## Computed Young's modulus, elastic constant C11 and mean nearest-neighbour distance in crystals of two elements

Below are 10 crystals of two elements. Their Young's modulus, elastic constant C11 and mean nearest-neighbour distance come from r2SCAN+rVV10 calculations run in VASP.

| crystal | Young's modulus (GPa) | C11 (GPa) | mean nearest-neighbour distance (Å) |
|---|---|---|---|
| LaIn (CsCl type) | 60.68 | 66 | 3.4113 |
| MoSi2 (P6_222) | 401.49 | 448 | 2.5531 |
| MoS2 (P6_3/mmc) | 98.09 | 232 | 2.4034 |
| CdSe (wurtzite) | 38.52 | 74 | 2.6475 |
| InAs (Pa-3) | 79.65 | 100 | 2.6179 |
| InAs (zinc blende) | 72.84 | 84 | 2.6354 |
| HgTe (wurtzite) | 34.35 | 60 | 2.8317 |
| CoCl2 (R-3m) | 37.07 | 84 | 2.4257 |
| ZrNi3 (Cu3Au type) | 182.22 | 274 | 2.6219 |
| Nb3Au (Pm-3n) | 185.03 | 371 | 2.6909 |

The highest elastic constant C11 in the set belongs to MoSi2 at 448 GPa, the lowest to HgTe at 60 GPa. Sorting by Young's modulus roughly sorts by elastic constant C11 as well, in the same direction. Compare LaIn and CoCl2: the Young's modulus is 60.68 GPa for LaIn and 37.07 GPa for CoCl2, while the elastic constant C11 is 66 GPa and 84 GPa. So here the higher Young's modulus goes with the lower elastic constant C11.